Notes on maximum atomic spin moment and maximum gap near the Fermi level of point defects in crystals that contain sulfur

I used VASP with r2SCAN+D4 to calculate the maximum atomic spin moment and maximum gap near the Fermi level of the 6 point defects in crystals that contain sulfur in this table. The structures were relaxed beforehand with r2SCAN, not with the method used here.

<table>
<tr><th>crystal</th><th>crystal structure</th><th>defect</th><th>max. spin moment of an atom (μB)</th><th>max. gap near the Fermi level (eV)</th></tr>
<tr><td>CsGaS2</td><td>C2/c</td><td>Cs vacancy, cell of 31 atoms</td><td>0.1</td><td>3.75</td></tr>
<tr><td>Al2GaInS6</td><td>R3</td><td>Hg-doped, cell of 30 atoms</td><td>0.1</td><td>1.56</td></tr>
<tr><td>AlGaAg2S4</td><td>I-4</td><td>Ga vacancy, cell of 31 atoms</td><td>0.2</td><td>1.84</td></tr>
<tr><td>Mg8Se5S3</td><td>R3m</td><td>11.1% As</td><td>0.3</td><td>2.01</td></tr>
<tr><td>LiHS</td><td>Pmc2_1</td><td>Br-doped, cell of 24 atoms</td><td>0.3</td><td>2.55</td></tr>
<tr><td>MgCd2S3</td><td>P3m1</td><td>Cd vacancy (site 1 of 2), cell of 23 atoms</td><td>0.4</td><td>1.81</td></tr>
</table>

In this set, knowing the maximum gap near the Fermi level of a crystal tells me little about its maximum atomic spin moment. The Cs vacancy in CsGaS2 has the largest maximum gap near the Fermi level in the table, 3.75 eV, and Hg-doped Al2GaInS6 has the smallest maximum gap near the Fermi level, 1.56 eV. The maximum gap near the Fermi level is almost equal for the Ga vacancy in AlGaAg2S4 and the Cd vacancy in MgCd2S3, 1.84 eV against 1.81 eV, yet the maximum atomic spin moment differs clearly, 0.2 μB against 0.4 μB.